# Crystals that contain zirconium: densities of states near the Fermi level

What follows is a table of densities of states near the Fermi level for 6 crystals that contain zirconium, computed with rev-vdW-DF2 in VASP. All calculations start from structures already relaxed with PBE+D3(BJ). The column for mean atomic mass doesn't depend on the calculations at all, only on the formula.

| crystal | mean atomic mass (u) | DOS within 0.2 eV of the Fermi level (states/eV per atom) |
|---|---|---|
| ZrSnSe2S2 (Pm) | 72.00 | 0.18 |
| ZrSnSe2S2 (Cm) | 72.00 | 0.20 |
| ZrHfTe2S2 (Pm) | 98.17 | 0.22 |
| ZrHfTe2Se2 (Pm) | 113.81 | 0.22 |
| ZrTeSe (P3m1) | 99.27 | 0.26 |
| ZrMoTe2Se2 (Cm) | 100.05 | 0.54 |

ZrMoTe2Se2 has the highest density of states near the Fermi level here (0.54 states/eV per atom), and ZrSnSe2S2 (Pm) the lowest (0.18 states/eV per atom). By and large, the density of states near the Fermi level is higher for crystals whose mean atomic mass is higher. Not every crystal follows the trend. For ZrHfTe2Se2 the mean atomic mass is 113.81 u, higher than the 99.27 u of ZrTeSe, and still its density of states near the Fermi level (0.22 states/eV per atom) is lower than that of ZrTeSe (0.26 states/eV per atom). The mean atomic mass of ZrTeSe (99.27 u) is close to that of ZrMoTe2Se2 (100.05 u). Their density of states near the Fermi level, however, is 0.26 states/eV per atom and 0.54 states/eV per atom respectively. Splitting the table, the 3 crystals that contain sulfur average 0.20 states/eV per atom in density of states near the Fermi level, and the others 0.34 states/eV per atom.